## Computed density and lattice parameter a of crystals of space group P-43m that contain antimony

The values of density and lattice parameter a below were calculated, not measured. They cover 6 crystals of space group P-43m that contain antimony and were obtained with PET-OMAD-S+D3(BJ) in UPET 0.3.1. The mean atomic mass comes directly from the formula, not from the calculations.

\begin{tabular}{lrrr}
\hline
crystal & density (g/cm³) & a (Å) & mean atomic mass (u) \\
\hline
B4SbP3 & 4.25 & 4.655 & 32.2 \\
B4Sb3P & 5.86 & 4.995 & 54.9 \\
Al4SbAs3 & 3.99 & 5.742 & 56.8 \\
AlB3Sb4 & 5.68 & 5.427 & 68.3 \\
Al4Sb3As & 4.27 & 5.972 & 68.5 \\
In4Sb3As & 5.87 & 6.337 & 112.4 \\
\hline
\end{tabular}

In4Sb3As has the largest lattice parameter a in the table, at 6.337 Å. B4SbP3 has the smallest, at 4.655 Å. As a tendency, a larger lattice parameter a goes with a higher mean atomic mass. One exception involves Al4SbAs3 and AlB3Sb4. Of the two, Al4SbAs3 has the larger lattice parameter a, 5.742 Å to 5.427 Å. Its mean atomic mass, at 56.8 u, is lower than the 68.3 u of AlB3Sb4. The 3 crystals that contain boron have a mean lattice parameter a of 5.026 Å. The others average 6.017 Å.